The values in the table were obtained from MACE-MPA-0 calculations in MACE and cover the elastic constant C44 and mean nearest-neighbour distance of 15 crystals of the Cu3Au type.

| crystal | C44 (GPa) | mean nearest-neighbour distance (Å) |
|---|---|---|
| Rh3Mo | 194 | 2.73 |
| VZn3 | 95 | 2.71 |
| NbRh3 | 158 | 2.77 |
| Ti3Pd | 28 | 2.85 |
| VFe3 | 107 | 2.51 |
| Co3Mo | 141 | 2.54 |
| YGa3 | 46 | 3.03 |
| NbFe3 | 78 | 2.61 |
| Fe3Pd | 79 | 2.64 |
| LaBi3 | 14 | 3.55 |
| LaPb3 | 26 | 3.51 |
| Ni3Sn | 103 | 2.63 |
| Al3In | 14 | 2.99 |
| LaIn3 | 36 | 3.39 |
| FePd3 | 111 | 2.76 |

On the whole, the mean nearest-neighbour distance was smaller where the elastic constant C44 was higher, although the tendency was not strict. Comparing NbRh3 with NbFe3 went against the tendency: the elastic constant C44 of NbRh3 was higher (158 GPa against 78 GPa), yet its mean nearest-neighbour distance was larger (2.77 Å against 2.61 Å). Another exception was found for Rh3Mo and VFe3. Although the elastic constant C44 of Rh3Mo was higher (194 GPa, compared with 107 GPa for VFe3), its mean nearest-neighbour distance of 2.73 Å was larger than the 2.51 Å of VFe3. LaBi3 gave the largest mean nearest-neighbour distance of all the crystals listed (3.55 Å), and VFe3 gave the smallest mean nearest-neighbour distance (2.51 Å).